With LDA in VASP, the work function and net spin moment per atom were calculated for 8 films that contain manganese. The results are listed in the table. Relaxation of the structures was done beforehand, with PBEsol.

| crystal | crystal structure | film | work function (eV) | net moment per atom (μB) |
|---|---|---|---|---|
| Mn2PtIr(001) | C2/m | 4.3 Å | 5.02 | 1.729 |
| KMnCoAs2(100) | I-4m2 | 7.6 Å | 3.98 | 0.590 |
| MgMnGe(100) | P4/nmm | 9.6 Å | 4.45 | 0.653 |
| MnFeTe2(10-10) | P-3m1 | 10.6 Å | 4.84 | 1.157 |
| BaMn2Sb2(101) | I4/mmm | 8.4 Å | 3.39 | 0.781 |
| MnCoSi(100) | Pnma | 11.2 Å | 4.38 | 1.130 |
| Mn2FeSn(100) | Ama2 | 4.2 Å | 4.77 | 2.126 |
| CsMnP(100) | P4/nmm | 9.5 Å | 2.44 | 0.637 |

At the top of the range in work function stands Mn2PtIr(001), with 5.02 eV. At the bottom stands CsMnP(100), with 2.44 eV. A tendency is seen between work function and net spin moment per atom. Where the work function is larger, the net spin moment per atom is mostly larger too. Against this tendency, the net spin moment per atom of Mn2PtIr(001) (1.729 μB) is smaller than that of Mn2FeSn(100) (2.126 μB), although Mn2PtIr(001) has a larger work function (5.02 eV against 4.77 eV). MnFeTe2(10-10) and Mn2FeSn(100) have nearly the same work function: 4.84 eV and 4.77 eV. Their net spin moment per atom differs clearly, 1.157 μB against 2.126 μB.